This table contains density, band gap and mean nearest-neighbour distance of 10 crystals of space group Cm, computed at the AM05 level with SIESTA. No calculation is involved in the mean atomic mass, which is fixed by the formula.

| crystal | density (g/cm³) | band gap (eV) | mean nearest-neighbour distance (Å) | mean atomic mass (u) |
|---|---|---|---|---|
| MgZnO2 | 4.20 | 1.896 | 1.9800 | 30.42 |
| AlGa3O6 | 5.32 | 2.462 | 1.8679 | 33.21 |
| ScAlGaIn3N6 | 5.69 | 1.014 | 2.0101 | 47.51 |
| Si7Ge9 | 4.02 | 0.368 | 2.4098 | 53.14 |
| Si7Sn9 | 4.65 | 0.000 | 2.5796 | 79.06 |
| Al3GaSb4 | 4.48 | 0.813 | 2.6750 | 79.71 |
| Si5Sn7 | 4.72 | 0.000 | 2.5472 | 80.95 |
| Mg3Hg3Se5S | 5.53 | 0.510 | 2.5661 | 91.80 |
| CoNiPt6Si8 | 11.20 | 0.000 | 2.3620 | 94.55 |
| Si7Pb9 | 6.78 | 0.000 | 2.6548 | 128.84 |

Where the mean atomic mass is higher, the mean nearest-neighbour distance is usually larger too. Not all crystals follow this pattern. For CoNiPt6Si8, the mean atomic mass is 94.55 u and thus higher than the 79.06 u of Si7Sn9, while the mean nearest-neighbour distance of CoNiPt6Si8 (2.3620 Å) is smaller than that of Si7Sn9 (2.5796 Å). At the top of the range in mean nearest-neighbour distance stands Al3GaSb4 with 2.6750 Å. At the bottom stands AlGa3O6 with 1.8679 Å. Measured band gaps are usually larger than those calculated with AM05.